### Layer spacing and mean nearest-neighbour distance for a set of sheets that contain cadmium

Values: layer spacing and mean nearest-neighbour distance of 11 sheets that contain cadmium, obtained from PET-OMat-S+D3(BJ) calculations run in UPET.

| crystal | form | layer spacing (Å) | mean nearest-neighbour distance (Å) |
|---|---|---|---|
| Cd2AsI | turned 180°, I over As | 7.88 | 2.689 |
| Cd3Br4Cl2 | 2 layers | 6.24 | 2.724 |
| ZnCdCl4 | 2 layers | 5.86 | 2.514 |
| Sc2CdSe4 | parallel, Se over Sc | 12.78 | 2.555 |
| Cd2AsBr | 3 layers | 7.13 | 2.647 |
| CdI2 | 3 layers | 6.87 | 3.003 |
| CdSnS2 | 3 layers | 7.64 | 2.552 |
| CdCl2 | parallel, Cl over a deeper Cl | 5.87 | 2.657 |
| CaCdBr4 | 3 layers | 6.31 | 2.829 |
| CdPbTe2 | 2 layers | 8.41 | 2.893 |
| Cd2HgCl6 | 2 layers | 5.88 | 2.662 |

Sorting by layer spacing gives no clear order in mean nearest-neighbour distance. At the extremes of mean nearest-neighbour distance stand CdI2 with 3.003 Å and ZnCdCl4 with 2.514 Å.